## Debye temperature, Poisson's ratio and mean nearest-neighbour distance of crystals that contain vanadium

Listed below are 6 crystals that contain vanadium with their Debye temperature, Poisson's ratio and mean nearest-neighbour distance, as computed with HISS in the unnamed code.

| crystal | elastic Debye temperature (K) | Poisson's ratio | mean nearest-neighbour distance (Å) |
|---|---|---|---|
| Nb3V3CoRh (R3) | 473 | 0.30 | 2.483 |
| LuScV2O8 (I-4m2) | 495 | 0.34 | 1.768 |
| HfVSn2O8 (Immm) | 591 | 0.30 | 1.976 |
| VSnO4 (Cmmm) | 706 | 0.29 | 1.926 |
| TaV3C4 (Pm-3m) | 866 | 0.21 | 2.100 |
| Ti2VC3 (Immm) | 1033 | 0.20 | 2.093 |

The Debye temperature is highest for Ti2VC3, at 1033 K, and lowest for Nb3V3CoRh, at 473 K. Where the Poisson's ratio is higher, the Debye temperature is mostly lower. LuScV2O8 departs from this tendency: its Poisson's ratio is higher than that of Nb3V3CoRh (0.34 against 0.30), yet its Debye temperature is higher (495 K against 473 K). The 3 crystals in the table that contain oxygen differ in mean Debye temperature from the others: 597 K compared with 791 K.